Crystals of three elements: maximum zone-centre phonon frequency without LO shift, volume per atom, minimum optical phonon frequency and density

The table lists the maximum zone-centre phonon frequency without LO shift, volume per atom, minimum optical phonon frequency and density of 6 crystals of three elements. All values were calculated with PET-MAD-S 1.6+D3(BJ) in UPET 0.3.1.

| crystal | structure | max. phonon at Γ, no LO shift (cm⁻¹) | volume per atom (Å³) | min. optical phonon at Γ (cm⁻¹) | density (g/cm³) |
|---|---|---|---|---|---|
| Cs2SiF6 | Fm-3m | 723.6 | 19.1 | 77.44 | 3.9 |
| LaGaO3 | R-3c | 716.1 | 11.6 | -36.31 | 7.3 |
| BaPbF4 | P4/nmm | 426.4 | 17.3 | 30.14 | 6.7 |
| Mg7Se3S4 | R3m | 405.4 | 23.8 | 31.72 | 2.7 |
| Zn7Se2S5 | I-4m2 | 340.5 | 20.1 | 48.59 | 4.6 |
| AuBiCl4 | C2/m | 253.6 | 27.7 | -139.72 | 5.5 |

The density is highest for LaGaO3, at 7.3 g/cm³. It is lowest for Mg7Se3S4, at 2.7 g/cm³. In most cases, a higher density comes with a lower minimum optical phonon frequency. Cs2SiF6 and Mg7Se3S4 go against this trend. Cs2SiF6 has the higher density of the two, 3.9 g/cm³ against 2.7 g/cm³. Yet its minimum optical phonon frequency is higher: 77.44 cm⁻¹ against 31.72 cm⁻¹. In the table, a negative frequency stands for an imaginary one. An imaginary frequency means the structure is not stable in this form.